Each of the 14 crystals of space group I-42d that contain sulfur in the table was calculated with HSE06 in VASP, and the table gives the resulting lattice parameter a, effective electron mass and formation energy.

| crystal | a (Å) | electron mass (mₑ) | formation energy (eV/atom) |
|---|---|---|---|
| NaGaS2 | 6.288 | 0.29 | -1.066 |
| Ga2GeS | 5.600 | 0.09 | -0.352 |
| GeS2 | 5.719 | 0.72 | -0.368 |
| MgHgS2 | 5.771 | 0.21 | -0.878 |
| LiGaS2 | 5.572 | 0.35 | -1.144 |
| GaCuS2 | 5.360 | 0.20 | -0.721 |
| AgGaS2 | 5.764 | 0.19 | -0.627 |
| SnS2 | 6.029 | 0.40 | -0.363 |
| ZnBeS2 | 5.163 | 0.38 | -1.044 |
| GaAuS2 | 5.650 | 0.12 | -0.440 |
| InAgS2 | 5.913 | 0.16 | -0.548 |
| KGaS2 | 6.886 | 0.36 | -1.108 |
| AlAgS2 | 5.737 | 0.24 | -0.893 |
| ScAgS2 | 5.800 | 0.85 | -1.279 |

Sorting the crystals by lattice parameter a does not bring any clear order into their effective electron masses. The series LiGaS2 5.572 Å, NaGaS2 6.288 Å, KGaS2 6.886 Å differs in a single element, taken from successive rows of one group, and its lattice parameter a grows with every step.